Calculated values of the surface energy and mean nearest-neighbour distance for 6 films that contain silicon are summarized below. The calculations used PBEsol as implemented in Quantum ESPRESSO.

| crystal | crystal structure | film | surface energy (J/m²) | mean nearest-neighbour distance (Å) |
|---|---|---|---|---|
| SiC3(11-20) | R3m | 4.2 Å | 1.85 | 1.553 |
| V2SiS2N2(11-20) | P-6m2 | 6.0 Å | 1.82 | 1.948 |
| Ti2Co2NiSi4(11-20) | P3m1 | 3.7 Å | 1.89 | 2.214 |
| TiSi2(001) | Cmcm | 5.3 Å | 1.95 | 2.477 |
| WMo2Si6(001) | C222 | 6.6 Å | 2.27 | 2.518 |
| MgScPtSi(10-10) | P6_3mc | 11.2 Å | 1.50 | 2.556 |

The values of the surface energy span a range between MgScPtSi(10-10), at 1.50 J/m², and WMo2Si6(001), at 2.27 J/m². For these crystals, knowing the mean nearest-neighbour distance says little about the surface energy. A similar mean nearest-neighbour distance does not imply a similar surface energy, as WMo2Si6(001) and MgScPtSi(10-10) show: 2.518 Å and 2.556 Å in mean nearest-neighbour distance, but 2.27 J/m² and 1.50 J/m² in surface energy.